# Computed ionisation energy, band gap and electron affinity of films with (11-20) faces

This table collects calculated ionisation energy, band gap and electron affinity for 10 films with (11-20) faces. The method throughout is r2SCAN, and the program is the unnamed code. The crystal structures were relaxed beforehand with PBEsol, a different method from the one used for the values here.

```
crystal             crystal structure             film  ionisation energy (eV)  band gap (eV)  electron affinity (eV)
CdSnSb2(11-20)                    R3m            9.3 Å                     4.7           0.20                   4.517
HfTiCo2Sb2(11-20)                 R3m            8.4 Å                     4.3           0.28                   3.990
SiGeSn2(11-20)                    R3m  8.5 Å, H-capped                     4.6           0.96                   3.685
SnPb4Se5(11-20)                  R-3m            8.6 Å                     4.6           1.06                   3.569
Mg3ZnO4(11-20)                   R-3m            4.5 Å                     4.4           1.16                   3.261
ZnHgTeSe(11-20)                   R3m            8.6 Å                     5.5           1.26                   4.253
GaInAs2(11-20)                    R3m            4.2 Å                     5.4           1.89                   3.505
AlBiO3(11-20)                     R3c           10.7 Å                     6.1           2.57                   3.502
Cd2H2BrClO2(11-20)               P3m1            9.2 Å                     7.1           3.25                   3.856
ScGaO3(11-20)                     R3c            7.7 Å                     7.0           3.46                   3.550
```

As a rule, crystals with a larger band gap also have a higher ionisation energy, though the tendency is not strict. One exception is Mg3ZnO4(11-20). Its band gap is larger than that of CdSnSb2(11-20) (1.16 eV against 0.20 eV), yet its ionisation energy is lower (4.4 eV against 4.7 eV).